### Calculated mean nearest-neighbour distance and band gap of crystals that contain calcium

This table contains calculated mean nearest-neighbour distance and band gap for 8 crystals that contain calcium. Method: optB88-vdW. Program: CP2K 2026.2.

| crystal | mean nearest-neighbour distance (Å) | band gap (eV) |
|---|---|---|
| CaTl (CsCl type) | 3.35 | 0.000 |
| CaPd (CsCl type) | 3.04 | 0.000 |
| CaSiTe3 (R3m) | 2.94 | 0.000 |
| CaCdPt2 (Heusler) | 2.93 | 0.000 |
| CaSi (Cmcm) | 2.77 | 0.000 |
| CsCaF3 (cubic perovskite) | 2.46 | 7.112 |
| Ca2SnPbF8 (P4mm) | 2.28 | 3.668 |
| BaCaZrHfO6 (F-43m) | 2.24 | 3.487 |

- A larger mean nearest-neighbour distance mostly goes with a smaller band gap in this set.
- Against the trend, CsCaF3, although its mean nearest-neighbour distance (2.46 Å) is larger than that of BaCaZrHfO6 (2.24 Å), has a band gap of 7.112 eV, which is larger than the 3.487 eV of BaCaZrHfO6.
- Across the table, the mean nearest-neighbour distance ranges from 2.24 Å for BaCaZrHfO6 to 3.35 Å for CaTl.